The mean nearest-neighbour distance, minimum direct gap and electron affinity of 10 films that contain oxygen were calculated with PBE by means of VASP 6.6.1. The values are reported in the table below.

| crystal | crystal structure | film | mean nearest-neighbour distance (Å) | minimum direct gap (eV) | electron affinity (eV) |
|---|---|---|---|---|---|
| CsClO3(100) | Pmn2_1 | 16.4 Å | 1.850 | 5.3 | 1.1 |
| ZrTiO4(010) | P2_12_12 | 10.3 Å | 1.905 | 2.9 | 3.8 |
| Ga2O3(0001) | – | 9 Å, Ga at the surface | 1.899 | 2.7 | 4.2 |
| ZnO(11-20) | wurtzite | 4.9 Å | 1.919 | 1.6 | 4.4 |
| MgZn5O6(10-10) | P31m | 9.9 Å | 1.949 | 1.6 | 4.7 |
| NaCuO2(100) | C2/m | 5.7 Å | 1.976 | 0.9 | 5.1 |
| Zr3Sn2O10(100) | – | 9 Å, Sn at the surface | 2.091 | 0.8 | 5.2 |
| TiGeO4(100) | Cmmm | 13.0 Å | 1.865 | 1.6 | 6.0 |
| SnO2(100) | I4/m | 16.2 Å | 2.069 | 1.0 | 6.5 |
| TiSiO4(010) | Cmmm | 9.5 Å | 1.836 | 0.6 | 6.8 |

Crystals with a larger minimum direct gap tend to have a smaller electron affinity. Comparison of TiGeO4(100) with NaCuO2(100) shows a departure from this pattern. The minimum direct gap of TiGeO4(100) is larger (1.6 eV compared with 0.9 eV), whereas its electron affinity is larger (6.0 eV compared with 5.1 eV). Another deviation is observed for SnO2(100) and Zr3Sn2O10(100). Of the two, the larger minimum direct gap belongs to SnO2(100), at 1.0 eV against 0.8 eV, whereas the electron affinity of SnO2(100) is larger, at 6.5 eV against 5.2 eV. Among the crystals listed, CsClO3(100) has the largest minimum direct gap, at 5.3 eV, whereas the smallest minimum direct gap, 0.6 eV, belongs to TiSiO4(010).